**Data set: maximum gap near the Fermi level and outward shift of the neighbours of point defects in crystals that contain nitrogen**

This table lists the maximum gap near the Fermi level and outward shift of the neighbours of 6 point defects in crystals that contain nitrogen. We calculate all values with PBE+D3(BJ) in the unnamed plane-wave code.

```
crystal       crystal structure                                                                        defect  max. gap near the Fermi level (eV)  mean outward shift of neighbours (Å)
Al2GaInN4                 P-42m                                           In-on-Al antisite, cell of 32 atoms                               1.672                                   0.2
HfNCl                      R-3m  Cl-on-N antisite, +1.6% biaxial strain in the (0001) plane, cell of 24 atoms                               1.623                                   0.3
HfBrN                      Pmmn                                            N-on-Br antisite, cell of 24 atoms                               1.455                                   0.0
Zr2TiSnN4Cl4               Fmm2                                           Ti-on-Zr antisite, cell of 36 atoms                               1.309                                  −0.1
BiSbN2F2                   C2/c                                           Bi-on-Sb antisite, cell of 24 atoms                               1.093                                   0.1
AlB2PN2                      Cm                                                   P vacancy, cell of 35 atoms                               0.693                                  −0.1
```

A larger outward shift of the neighbours generally goes with a larger maximum gap near the Fermi level in this table. The Cl-on-N antisite in HfNCl and the In-on-Al antisite in Al2GaInN4 run against this tendency: the Cl-on-N antisite in HfNCl has the larger outward shift of the neighbours (0.3 Å against 0.2 Å), yet its maximum gap near the Fermi level is smaller (1.623 eV against 1.672 eV).